Table of maximum gap near the Fermi level and maximum atomic spin moment for point defects in crystals that contain oxygen

The table below lists the maximum gap near the Fermi level and maximum atomic spin moment of 14 point defects in crystals that contain oxygen, all calculated with r2SCANh in VASP. Structural relaxation was done separately, with PBEsol, before the properties were calculated.

<table>
<tr><th>crystal</th><th>crystal structure</th><th>defect</th><th>max. gap near the Fermi level (eV)</th><th>max. spin moment of an atom (μB)</th></tr>
<tr><td>MgZn4CdO6</td><td>Pmm2</td><td>Cu-doped, cell of 24 atoms</td><td>1.49</td><td>0.72</td></tr>
<tr><td>V2NiTe2O10</td><td>P-1</td><td>O vacancy (next to 1 Te and 2 V), cell of 29 atoms</td><td>1.82</td><td>1.69</td></tr>
<tr><td>Li2TiO3</td><td>Immm</td><td>Ti vacancy, cell of 29 atoms</td><td>3.05</td><td>0.50</td></tr>
<tr><td>MgZnO2</td><td>R-3m</td><td>N-doped, cell of 28 atoms</td><td>3.04</td><td>0.39</td></tr>
<tr><td>YNbO4</td><td>P2/c</td><td>H interstitial, cell of 25 atoms</td><td>3.72</td><td>0.67</td></tr>
<tr><td>PbTiO3</td><td>P4mm</td><td>25% Bi</td><td>1.90</td><td>0.22</td></tr>
<tr><td>SiO2</td><td>P3_121</td><td>Cu interstitial, cell of 28 atoms</td><td>2.00</td><td>0.24</td></tr>
<tr><td>Mg2SnO4</td><td>spinel</td><td>V-doped, cell of 28 atoms</td><td>2.87</td><td>0.93</td></tr>
<tr><td>MnSO4</td><td>Cmcm</td><td>12.5% N</td><td>1.60</td><td>4.27</td></tr>
<tr><td>LiCoO2</td><td>R-3m</td><td>Zn-doped, cell of 28 atoms</td><td>2.66</td><td>0.12</td></tr>
<tr><td>Ba3Ta2NiO9</td><td>P-3m1</td><td>O vacancy (next to 2 Ta), cell of 29 atoms</td><td>2.58</td><td>1.71</td></tr>
<tr><td>Si2SnO6</td><td>C2</td><td>P-doped, cell of 36 atoms</td><td>2.75</td><td>0.41</td></tr>
<tr><td>Sc3PO7</td><td>R3m</td><td>14.3% F</td><td>4.48</td><td>0.24</td></tr>
<tr><td>ZrHfO4</td><td>I4_1/a</td><td>Ta-doped, cell of 24 atoms</td><td>4.11</td><td>0.73</td></tr>
</table>

No clear connection between the maximum gap near the Fermi level and the maximum atomic spin moment can be seen among these crystals. In this set, Sc3PO7 with 14.3% F stands at the top in maximum gap near the Fermi level, with 4.48 eV, and Cu-doped MgZn4CdO6 at the bottom, with 1.49 eV.